For 11 copper interstitials, the table gives the defect formation energy and maximum shift of a host atom, all calculated in MACE at the MACE-MPA-0 level.

| crystal | crystal structure | defect | defect formation energy (eV) | max. shift of a host atom (Å) |
|---|---|---|---|---|
| Si3Ge | P-4m2 | Cu interstitial, cell of 33 atoms | 1.216 | 0.0 |
| GeO2 | P3_121 | Cu interstitial, cell of 28 atoms | 1.557 | 0.2 |
| Cu | fcc | Cu interstitial, cell of 28 atoms | 4.048 | 0.3 |
| ThCu2Si2 | I4/mmm | Cu interstitial, cell of 26 atoms | 3.363 | 0.4 |
| Al5GaAs6 | Pmm2 | Cu interstitial, cell of 25 atoms | 1.161 | 0.1 |
| HfC | zinc blende | Cu interstitial, cell of 33 atoms | −0.408 | 0.1 |
| K2MgZnF6 | Fm-3m | Cu interstitial, cell of 31 atoms | 4.165 | 1.1 |
| Si3Ge3N8 | C2 | Cu interstitial, cell of 29 atoms | 4.700 | 0.4 |
| Ba2ZrSnO6 | P4/mmm | Cu interstitial, cell of 31 atoms | 3.470 | 0.5 |
| Ga3InSb3As | Amm2 | Cu interstitial, cell of 33 atoms | 0.983 | 0.2 |
| InCuSe2 | P-4m2 | Cu interstitial, cell of 33 atoms | 1.136 | 0.2 |

At 1.1 Å, the maximum shift of a host atom of the Cu interstitial in K2MgZnF6 is the largest maximum shift of a host atom here. The smallest maximum shift of a host atom is that of the Cu interstitial in Si3Ge, at 0.0 Å. The maximum shift of a host atom and the defect formation energy mostly move together, so a larger maximum shift of a host atom usually means a higher defect formation energy. The Cu interstitial in Ga3InSb3As and the Cu interstitial in Si3Ge go against the trend. With 0.2 Å against 0.0 Å, the Cu interstitial in Ga3InSb3As has the larger maximum shift of a host atom, yet its defect formation energy of 0.983 eV is lower than the 1.216 eV of the Cu interstitial in Si3Ge. Defects are treated as neutral here, and the energies are for atoms exchanged with the pure elements.